# Calculated distance to the site's neighbours and change in volume per atom of point defects in crystals that contain phosphorus

Listed: distance to the site's neighbours and change in volume per atom of 15 point defects in crystals that contain phosphorus, computed with r2SCAN in VASP 6.6.1.

```
crystal   crystal structure                      defect  mean distance to neighbours (Å)  change in volume (%)
Al2In3P5                R3m  Pb-doped, cell of 30 atoms                            2.745                  2.56
CaCuP              P6_3/mmc                    12.5% Ge                            2.373                  1.53
LiFeP                P4/nmm                    12.5% Cu                            2.704                 -2.16
AlP                wurtzite  Si-doped, cell of 36 atoms                            2.430                  0.77
Al3As2P                Imm2  Ti-doped, cell of 30 atoms                            2.493                  0.83
TaNbP2                 Imm2                    11.1% Hf                            2.577                  0.74
AlInAsP                 R3m  Pb-doped, cell of 28 atoms                            2.771                  3.03
Ga2PN                  P3m1  Si-doped, cell of 32 atoms                            2.294                  4.18
RuP2                   Pnnm                    12.5% Ge                            2.435                  2.29
Li4HgP2                R-3m  Mg-doped, cell of 28 atoms                            2.705                 -0.60
In4SbP3               P-43m  Si-doped, cell of 32 atoms                            2.543                 -1.62
AlInSbP                 R3m   S-doped, cell of 28 atoms                            2.565                 -1.33
In6As5P                  Pm  Sb-doped, cell of 24 atoms                            2.768                  1.86
Al4SbP3                  Cm  Pb-doped, cell of 32 atoms                            2.737                  2.41
Al3Ga2P5                R3m                      25% Si                            2.297                 -0.77
```

Knowing the change in volume per atom of a crystal here says little about its distance to the site's neighbours.